## Lattice parameters a across crystals of space group I4/mmm that contain nitrogen

The values in this table are lattice parameters a for 6 crystals of space group I4/mmm that contain nitrogen, calculated in VASP 6.6.1 at the GAM level. Keep in mind that the average atomic mass is simply worked out from the formula and involves no calculation of the crystal.

| crystal | a (Å) | mean atomic mass (u) |
|---|---|---|
| Al3GaP2N2 | 4.627 | 30.1 |
| AlGa3P2N2 | 4.709 | 40.8 |
| TiNb2CN2 | 3.082 | 45.6 |
| Nb2VCN2 | 3.038 | 46.1 |
| ZrNb2CN2 | 3.189 | 52.8 |
| Nb2MoCN2 | 3.080 | 53.6 |

Crystals with a larger lattice parameter a tend to have a lower mean atomic mass, though this is a tendency rather than a strict rule. The trend does not hold everywhere. AlGa3P2N2 has a larger lattice parameter a than Al3GaP2N2 (4.709 Å vs. 4.627 Å), and still its mean atomic mass (40.8 u) is higher than that of Al3GaP2N2 (30.1 u). AlGa3P2N2 has the largest lattice parameter a, at 4.709 Å, while Nb2VCN2 has the smallest, at 3.038 Å.